This table lists the density of states near the Fermi level, formation energy and volume per atom of 8 crystals that contain nickel, calculated with PBE in VASP.

| crystal | structure | DOS within 0.2 eV of the Fermi level (states/eV per atom) | formation energy (eV/atom) | volume per atom (Å³) |
|---|---|---|---|---|
| NiCu3Ag2Sn2 | R3m | 0.345 | 0.0827 | 16.109 |
| NiCuPdSn | F-43m | 0.496 | -0.2255 | 14.776 |
| NiAg3 | Pnnm | 0.601 | 0.1734 | 16.060 |
| AlFeNiRu | F-43m | 0.807 | -0.3085 | 12.712 |
| Al2NiW | Heusler | 0.826 | -0.0233 | 13.942 |
| ZnFeNiAu | Pmm2 | 0.907 | 0.0601 | 13.844 |
| Co3NiTe4 | P2/m | 0.917 | -0.0867 | 17.812 |
| Co3Ni4Cu | P4mm | 1.225 | 0.0272 | 11.014 |

NiAg3 shows the highest formation energy in the set, 0.1734 eV/atom, while AlFeNiRu shows the lowest, -0.3085 eV/atom. In this table, the volume per atom and the formation energy show no clear relation.

These calculations do not indicate which of the crystals can actually be made. Some of the entries exist only on paper.